Table of work function, mean nearest-neighbour distance and surface energy for films that contain palladium

We ran PBEsol calculations in SIESTA for 8 films that contain palladium and report their work function, mean nearest-neighbour distance and surface energy in the following table.

```
crystal,crystal structure,film,work function (eV),mean nearest-neighbour distance (Å),surface energy (J/m²)
AuPdSn8(010),C222,11.6 Å,4.0,2.79,0.538
PdBi2(001),C2/m,11.2 Å,4.1,2.82,0.594
NiPdGe2(100),Pmn2_1,3.5 Å,4.8,2.45,1.430
LiCuPd2(110),Heusler,8.5 Å,4.4,2.53,1.581
PdPtSi(100),I-4m2,4.0 Å,5.2,2.42,1.688
Pd2Pt(001),I4/mmm,11.9 Å,5.1,2.73,2.007
Pd3Pt2(010),Immm,7.9 Å,5.3,2.70,2.171
Zr2Pd(100),I4/mmm,8.3 Å,3.1,2.80,2.244
```

Of all entries, PdBi2(001) has the largest mean nearest-neighbour distance (2.82 Å), while PdPtSi(100) has the smallest (2.42 Å). In most cases, the crystal with the larger mean nearest-neighbour distance has the smaller work function. Against the tendency, the work function of Pd2Pt(001) is larger than that of LiCuPd2(110) (5.1 eV against 4.4 eV), even though Pd2Pt(001) has the larger mean nearest-neighbour distance (2.73 Å against 2.53 Å). AuPdSn8(010) and Zr2Pd(100) have nearly the same mean nearest-neighbour distance (2.79 Å and 2.80 Å), but clearly different work function: 4.0 eV against 3.1 eV.